Work function and surface energy of selected films with (100) faces

For 17 films with (100) faces we give the work function and surface energy. All values were computed with PBE using GPAW 26.7.0.

| crystal | crystal structure | film | work function (eV) | surface energy (J/m²) |
|---|---|---|---|---|
| LaCuSbO(100) | P4/nmm | 8.2 Å | 2.9 | 0.63 |
| Hf4CN(100) | Cmmm | 15.2 Å | 3.6 | 2.36 |
| Hf2SiPb(100) | Pmn2_1 | 7.9 Å | 3.8 | 1.24 |
| NbGa3(100) | I4/mmm | 3.8 Å | 3.9 | 1.55 |
| TaMoN(100) | P4/nmm | 7.7 Å | 3.9 | 3.14 |
| CdPtPb(100) | P4/nmm | 14.2 Å | 4.0 | 0.52 |
| Ta2Se(100) | P4/nmm | 8.4 Å | 4.1 | 1.79 |
| CuAs2(100) | Pnnm | 7.1 Å | 4.2 | 0.54 |
| Mo2SiGe(100) | P2_1 | 9.9 Å | 4.3 | 1.82 |
| Al4CuRh(100) | I422 | 9.1 Å | 4.3 | 1.45 |
| TiPtSiGe(100) | Pmn2_1 | 7.2 Å | 4.4 | 1.53 |
| NbAsP(100) | C2/m | 8.0 Å | 4.5 | 1.42 |
| MoAs(100) | Pnma | 9.1 Å | 4.7 | 2.00 |
| TaTe4(100) | P4/mcc | 6.6 Å | 4.8 | 0.10 |
| TaPd3(100) | I4/mmm | 3.9 Å | 4.9 | 1.96 |
| CoWP(100) | Pnma | 5.8 Å | 4.9 | 2.83 |
| CoPdO2(100) | R-3m | 4.8 Å | 5.0 | 1.00 |

The largest work function belongs to CoPdO2(100) (5.0 eV) and the smallest to LaCuSbO(100) (2.9 eV). No consistent trend connects the work function with the surface energy in the table.